We calculated the band gap and electron affinity of 8 sheets that contain chlorine with LDA as implemented in GPAW 26.7.0, and the table that follows reports the values obtained. The geometries entering the calculations had been obtained earlier by relaxation with r2SCAN+D3(BJ).

```
crystal                    form  band gap (eV)  electron affinity (eV)
Cd3Br4Cl2              2 layers          3.099                    4.45
CdCl2      parallel, Cl over Cd          3.615                    4.60
ScAlCl6            single layer          3.686                    4.49
MgCl2                  2 layers          4.182                    3.69
YCl3                   2 layers          4.536                    3.83
AlCl3                  3 layers          5.250                    2.36
AlClO                  2 layers          5.736                    2.26
BeCl2              single layer          6.193                    1.60
```

As a rule, though not without exceptions, the crystals with a larger band gap are those with a smaller electron affinity. Not all crystals follow the trend, as CdCl2 and Cd3Br4Cl2 show. The band gap is larger for CdCl2 (3.615 eV versus 3.099 eV), but the electron affinity of CdCl2, 4.60 eV, is larger than that of Cd3Br4Cl2, 4.45 eV. Of all the crystals listed, CdCl2 shows the largest electron affinity (4.60 eV) and BeCl2 the smallest (1.60 eV).